## Computed outward shift of the neighbours and defect formation energy of point defects in crystals that contain lead

Listed are 10 point defects in crystals that contain lead with their outward shift of the neighbours and defect formation energy, all calculated with SevenNet-0 as implemented in SevenNet 0.13.0.

```
crystal    crystal structure                                      defect  mean outward shift of neighbours (Å)  defect formation energy (eV)
TiPbSO2                 P4mm                 S vacancy, cell of 29 atoms                                 0.716                           2.0
PbSe               rock salt         Se-on-Pb antisite, cell of 32 atoms                                −0.122                           3.3
PbF2                    Pnma   F vacancy (4-fold site), cell of 23 atoms                                 0.099                           0.5
PbS                rock salt                 S vacancy, cell of 31 atoms                                 0.085                           1.5
BaZr2PbO6               Pmm2   O vacancy (6-fold site), cell of 29 atoms                                 0.135                           5.5
Ag5Pb2O6               P-31m  Ag vacancy (6-fold site), cell of 25 atoms                                 0.123                           0.5
EuPbTe2                 R-3m         Pb-on-Eu antisite, cell of 28 atoms                                 0.018                           2.5
Ta6InPb                 Pm-3                Pb vacancy, cell of 31 atoms                                −0.055                           2.4
BaNb2PbO6              Fm-3m         Pb-on-Nb antisite, cell of 30 atoms                                 0.238                           3.2
SiPbO3      cubic perovskite         Si-on-Pb antisite, cell of 40 atoms                                −0.059                           2.2
```

The table gives no sign of a systematic relation between outward shift of the neighbours and defect formation energy.

Defect energies are given for neutral defects, with atoms exchanged with the pure elements.